# Calculated surface energy and mean nearest-neighbour distance of films with (11-20) faces

The surface energy and mean nearest-neighbour distance of 9 films with (11-20) faces follow, all computed in UPET with PET-OMat-S.

```
crystal,crystal structure,film,surface energy (J/m²),mean nearest-neighbour distance (Å)
AlAs(11-20),NiAs type,7.5 Å,0.20,2.603
MgAl2N2(11-20),R-3m,9.1 Å,1.82,1.940
MgCd4Se5(11-20),R3m,4.4 Å,0.24,2.581
ZnCdO2(11-20),R3m,6.9 Å,0.64,1.988
CdS(11-20),wurtzite,6.3 Å,0.34,2.508
InAs(11-20),wurtzite,10.7 Å,0.40,2.662
MnCu(11-20),R-3m,7.7 Å,1.73,2.506
CoCu2Ru(11-20),P3m1,3.9 Å,2.15,2.431
Mo2N(11-20),R-3m,5.8 Å,2.43,1.999
```

Crystals with a larger mean nearest-neighbour distance tend to have a lower surface energy. Not every pair follows the rule. The mean nearest-neighbour distance of InAs(11-20) is larger than that of MgCd4Se5(11-20), 2.662 Å against 2.581 Å, yet its surface energy, 0.40 J/m², is higher than that of MgCd4Se5(11-20), 0.24 J/m². The largest mean nearest-neighbour distance belongs to InAs(11-20) (2.662 Å), the smallest to MgAl2N2(11-20) (1.940 Å).